## Calculated density, formation energy and volume per atom for crystals of space group P3m1

We calculated the density, formation energy and volume per atom of 16 crystals of space group P3m1 with r2SCAN+rVV10 in VASP, and the table collects the results. Unlike the other columns, the mean atomic mass comes directly from the formula, not from the calculations.

| crystal | density (g/cm³) | formation energy (eV/atom) | volume per atom (Å³) | mean atomic mass (u) |
|---|---|---|---|---|
| PtTeO | 11.389 | -0.329 | 16.460 | 112.9 |
| Hf3Ge2Pb3C4 | 9.462 | 0.454 | 19.749 | 112.5 |
| GePb6C5 | 9.312 | 1.262 | 20.446 | 114.7 |
| SnPbC2 | 8.119 | 1.140 | 17.892 | 87.5 |
| GaBiN2 | 8.048 | 0.181 | 15.820 | 76.7 |
| NbWTe3S | 7.856 | -0.427 | 24.364 | 115.3 |
| Mo4Te7Se | 7.479 | -0.346 | 25.089 | 113.0 |
| Ga2GeBi2Te7 | 6.960 | -0.176 | 30.285 | 126.9 |
| Mo4TeSe5S2 | 6.528 | -0.743 | 20.571 | 80.9 |
| GeBi3SbS7 | 5.872 | -0.386 | 24.644 | 87.1 |
| InBAsN | 5.525 | -0.105 | 16.122 | 53.6 |
| Ge3Sn | 5.452 | 0.069 | 25.632 | 84.1 |
| ScInN2 | 5.227 | -1.067 | 14.915 | 46.9 |
| TaSn3SeS7 | 5.130 | -0.685 | 22.673 | 70.0 |
| Al3B3Sb2N4 | 4.599 | -0.353 | 12.424 | 34.4 |
| Si3C | 2.731 | 0.278 | 14.631 | 24.1 |

Of all entries, Ga2GeBi2Te7 has the largest volume per atom (30.285 Å³) and Al3B3Sb2N4 has the smallest (12.424 Å³). Comparing any two crystals, the one with the larger volume per atom usually has the higher mean atomic mass too. Ge3Sn and GePb6C5 go against this tendency: Ge3Sn has the larger volume per atom (25.632 Å³ against 20.446 Å³), yet its mean atomic mass, 84.1 u, is lower than that of GePb6C5, 114.7 u. A mean volume per atom of 14.820 Å³ holds for the 4 crystals that contain nitrogen, against 21.870 Å³ for the rest.